# Crystals that contain zirconium: formation energy, maximum zone-centre phonon frequency without LO shift and minimum optical phonon frequency

The table lists the formation energy, maximum zone-centre phonon frequency without LO shift and minimum optical phonon frequency of 13 crystals that contain zirconium, calculated with MACE-MPA-0 in MACE. The mean atomic mass is not a calculated result. It follows from the formula.

| crystal | structure | formation energy (eV/atom) | max. phonon at Γ, no LO shift (cm⁻¹) | min. optical phonon at Γ (cm⁻¹) | mean atomic mass (u) |
|---|---|---|---|---|---|
| Zr4CoHg | I422 | -0.077 | 193 | 28.93 | 104 |
| Zr2HfSnTe8 | P2/m | -0.686 | 169 | 25.92 | 125 |
| ZrGeO4 | P2_1/c | -2.564 | 733 | 61.60 | 38 |
| ZrHfGe2O8 | C2/m | -2.616 | 751 | 64.52 | 45 |
| ZrHfSi2 | P2_1/m | -0.889 | 350 | 91.91 | 81 |
| Zr2Nb3CN4 | Immm | -1.151 | 554 | -64.38 | 53 |
| BaSr2Zr3O9 | P4/mmm | -3.361 | 792 | -71.20 | 49 |
| BaZr2PbO6 | I4mm | -2.981 | 757 | -38.52 | 62 |
| Zr3Ti2O10 | I4/mmm | -3.204 | 659 | -159.36 | 35 |
| Zr2TiSe6 | Immm | -0.944 | 186 | 37.91 | 78 |
| Zr3Sn3P5N3 | P-6 | -0.225 | 499 | -106.86 | 59 |
| ZrCu2 | Cmcm | -0.069 | 177 | 57.64 | 73 |
| Sr2ZrTiO6 | Fm-3m | -3.319 | 814 | -140.77 | 41 |

The maximum zone-centre phonon frequency without LO shift ranges from 169 cm⁻¹ for Zr2HfSnTe8 to 814 cm⁻¹ for Sr2ZrTiO6. Where the formation energy is higher, the maximum zone-centre phonon frequency without LO shift tends to be lower. The tendency does not hold for Zr3Sn3P5N3 against Zr2TiSe6. With a formation energy of -0.225 eV/atom against -0.944 eV/atom, Zr3Sn3P5N3 still has a maximum zone-centre phonon frequency without LO shift of 499 cm⁻¹, which is higher than the 186 cm⁻¹ of Zr2TiSe6. The 6 crystals that contain oxygen have a mean maximum zone-centre phonon frequency without LO shift of 751 cm⁻¹, the others one of 304 cm⁻¹. The table lists imaginary phonon frequencies as negative numbers. A structure with an imaginary frequency is not stable in this form.